This data set lists the gap between filled and empty levels, maximum atomic spin moment and maximum shift of a host atom of 13 fluorine interstitials in crystals that contain oxygen, all calculated with r2SCAN in the unnamed code.

```json
[
  {"crystal": "MnCO3", "crystal structure": "R-3c", "defect": "F interstitial, cell of 41 atoms", "gap between filled and empty levels (eV)": 0.5, "max. spin moment of an atom (μB)": 4.3, "max. shift of a host atom (Å)": 1.4},
  {"crystal": "Nb2O5", "crystal structure": "Pbam", "defect": "F interstitial, cell of 29 atoms", "gap between filled and empty levels (eV)": 1.7, "max. spin moment of an atom (μB)": 0.8, "max. shift of a host atom (Å)": 0.5},
  {"crystal": "MgO", "crystal structure": "rock salt", "defect": "F interstitial, cell of 55 atoms", "gap between filled and empty levels (eV)": 2.3, "max. spin moment of an atom (μB)": 0.6, "max. shift of a host atom (Å)": 0.8},
  {"crystal": "HfO2", "crystal structure": "P2_1/c", "defect": "F interstitial, cell of 25 atoms", "gap between filled and empty levels (eV)": 1.3, "max. spin moment of an atom (μB)": 0.6, "max. shift of a host atom (Å)": 0.8},
  {"crystal": "ZnAl3GaCdO8", "crystal structure": "R3m", "defect": "F interstitial, cell of 29 atoms", "gap between filled and empty levels (eV)": 1.5, "max. spin moment of an atom (μB)": 0.6, "max. shift of a host atom (Å)": 1.1},
  {"crystal": "K3Ta2NbO9", "crystal structure": "P4/mmm", "defect": "F interstitial, cell of 31 atoms", "gap between filled and empty levels (eV)": 1.9, "max. spin moment of an atom (μB)": 0.5, "max. shift of a host atom (Å)": 1.2},
  {"crystal": "SiGeO4", "crystal structure": "C2", "defect": "F interstitial, cell of 37 atoms", "gap between filled and empty levels (eV)": 1.2, "max. spin moment of an atom (μB)": 0.5, "max. shift of a host atom (Å)": 0.5},
  {"crystal": "CdSnO3", "crystal structure": "R3c", "defect": "F interstitial, cell of 41 atoms", "gap between filled and empty levels (eV)": 0.2, "max. spin moment of an atom (μB)": 0.3, "max. shift of a host atom (Å)": 0.8},
  {"crystal": "InHO2", "crystal structure": "Pmn2_1", "defect": "F interstitial, cell of 33 atoms", "gap between filled and empty levels (eV)": 0.8, "max. spin moment of an atom (μB)": 0.3, "max. shift of a host atom (Å)": 0.5},
  {"crystal": "GeBi2O5", "crystal structure": "Cmc2_1", "defect": "F interstitial, cell of 33 atoms", "gap between filled and empty levels (eV)": 0.4, "max. spin moment of an atom (μB)": 0.3, "max. shift of a host atom (Å)": 0.9},
  {"crystal": "InGaZnO4", "crystal structure": "R3m", "defect": "F interstitial, cell of 29 atoms", "gap between filled and empty levels (eV)": 0.0, "max. spin moment of an atom (μB)": 0.1, "max. shift of a host atom (Å)": 0.2},
  {"crystal": "SnO2", "crystal structure": "P4_2/nmc", "defect": "F interstitial, cell of 25 atoms", "gap between filled and empty levels (eV)": 0.0, "max. spin moment of an atom (μB)": 0.1, "max. shift of a host atom (Å)": 0.3},
  {"crystal": "ZrGeO4", "crystal structure": "P4/nbm", "defect": "F interstitial, cell of 25 atoms", "gap between filled and empty levels (eV)": 0.0, "max. spin moment of an atom (μB)": 0.1, "max. shift of a host atom (Å)": 0.2}
]
```

As a general tendency, the maximum shift of a host atom is larger where the maximum atomic spin moment is larger. The F interstitial in Nb2O5 and the F interstitial in GeBi2O5 go against this tendency. The maximum atomic spin moment of the F interstitial in Nb2O5 (0.8 μB) is larger than that of the F interstitial in GeBi2O5 (0.3 μB), yet its maximum shift of a host atom (0.5 Å) is smaller than the maximum shift of a host atom of the F interstitial in GeBi2O5 (0.9 Å).